Results: formation energy and minimum direct gap of crystals that contain oxygen

Calculated values of formation energy and minimum direct gap are given for 9 crystals that contain oxygen. All calculations were carried out in VASP 6.6.1 at the LDA level.

| crystal | formation energy (eV/atom) | minimum direct gap (eV) |
|---|---|---|
| MgO (rock salt) | -3.135 | 5.0 |
| MgV2CdO7 (C2) | -2.552 | 2.6 |
| Ba2TaBiO6 (Fm-3m) | -2.904 | 2.4 |
| ScBiO3 (P3m1) | -2.567 | 1.4 |
| MgZn2CdO4 (P3m1) | -1.882 | 0.6 |
| SrHf2PbO6 (Amm2) | -3.350 | 3.7 |
| ZrTiPb2S2O4 (I4mm) | -2.224 | 1.7 |
| SrZr2PbO6 (Fm-3m) | -3.220 | 3.1 |
| Sc2Si2O7 (C2/m) | -3.569 | 4.6 |

- The smallest minimum direct gap was calculated for MgZn2CdO4, 0.6 eV, whereas MgO reaches the largest minimum direct gap in the set, 5.0 eV.
- An inverse relation between minimum direct gap and formation energy is observed: a larger minimum direct gap mostly goes with a lower formation energy.
- Compare MgO and SrHf2PbO6: the minimum direct gap is larger for MgO (5.0 eV against 3.7 eV), whereas the formation energy of MgO is higher (-3.135 eV/atom against -3.350 eV/atom). This does not follow the tendency.